Calculated volume per atom and density of crystals that contain sulfur

We calculate the volume per atom and density of 13 crystals that contain sulfur with HSE06 in the unnamed code, and the table below gives the results. We add the mean atomic mass from the formula. It is not a result of the calculations.

\begin{tabular}{lrrrr}
\hline
crystal & structure & volume per atom (Å³) & mean atomic mass (u) & density (g/cm³) \\
\hline
InAgSeS & R-3m & 21.36 & 83 & 6.5 \\
La4TeSO4 & Cmmm & 21.12 & 78 & 6.1 \\
NiS & NiAs type & 13.01 & 45 & 5.8 \\
Zn8SO7 & P3m1 & 12.77 & 42 & 5.4 \\
In4Cu4Te3SeS4 & P1 & 25.10 & 81 & 5.4 \\
YAgS2 & P-42\_1m & 21.93 & 65 & 4.9 \\
Ga2Cu2TeS3 & C2 & 20.92 & 61 & 4.9 \\
ScAgS2 & P-42\_1m & 19.38 & 54 & 4.6 \\
Cu3SbS4 & I-42m & 19.71 & 55 & 4.6 \\
Zn4S3O & P6\_3mc & 17.66 & 47 & 4.4 \\
Cu2GeS3 & Cm & 18.76 & 49 & 4.4 \\
ScGa2InS6 & Imm2 & 21.55 & 49 & 3.8 \\
Li2Ga2SeS3 & C2 & 20.83 & 41 & 3.3 \\
\hline
\end{tabular}

Sorting the rows by mean atomic mass shows that the volume per atom mostly grows along with it, so a higher mean atomic mass tends to mean a larger volume per atom. The tendency does not hold for Ga2Cu2TeS3 and ScGa2InS6. Although Ga2Cu2TeS3 has the higher mean atomic mass of the two, 61 u against 49 u, its volume per atom of 20.92 Å³ is smaller than the 21.55 Å³ of ScGa2InS6. For the remaining crystals the mean volume per atom is 18.61 Å³, while for the 3 that contain indium it is 22.67 Å³.